### Calculated values for crystals that contain sulfur: formation energy, mean nearest-neighbour distance and density

The table that follows gives calculated values of formation energy, mean nearest-neighbour distance and density for 16 crystals that contain sulfur. All calculations were run in the unnamed code with r2SCAN.

```
crystal	formation energy (eV/atom)	mean nearest-neighbour distance (Å)	density (g/cm³)
ZnSO4 (F-43m)	-1.477	1.539	2.269
Mg2SeS (I-42d)	-1.562	2.487	2.714
Mg4Se3S (P-6m2)	-1.470	2.572	3.202
MgCdS2 (Cm)	-1.245	2.472	3.478
AlGa2Cu3S6 (C2/m)	-0.616	2.204	4.000
AlGaIn2S4 (I-42m)	-0.807	2.462	4.034
Zr4S5O3 (Pm)	-2.344	2.285	4.221
TaNb3S8 (Cmmm)	-1.081	2.421	4.868
NaBiS2 (P4/mmm)	-0.801	2.763	5.383
Cd6Te3Se2S (Cm)	-0.656	2.669	5.521
LaS (rock salt)	-2.459	2.944	5.562
Zn3HgSe2S2 (P3m1)	-0.720	2.413	5.681
NaW2S4 (P2/m)	-0.731	2.490	6.359
AuBS2 (P3m1)	0.068	1.976	6.961
CdPbSeS (P4/mmm)	-0.594	2.878	7.137
Cu2Pt2Te3S (I4/mmm)	-0.037	2.617	9.865
```

A higher formation energy generally goes along with a higher density in this table. Counter to this trend, the formation energy of AlGa2Cu3S6 (-0.616 eV/atom) is higher than that of LaS (-2.459 eV/atom), and yet the density of AlGa2Cu3S6 (4.000 g/cm³) is lower than that of LaS (5.562 g/cm³). These results do not settle whether every crystal in the list can be made, and some of them have been described only on paper.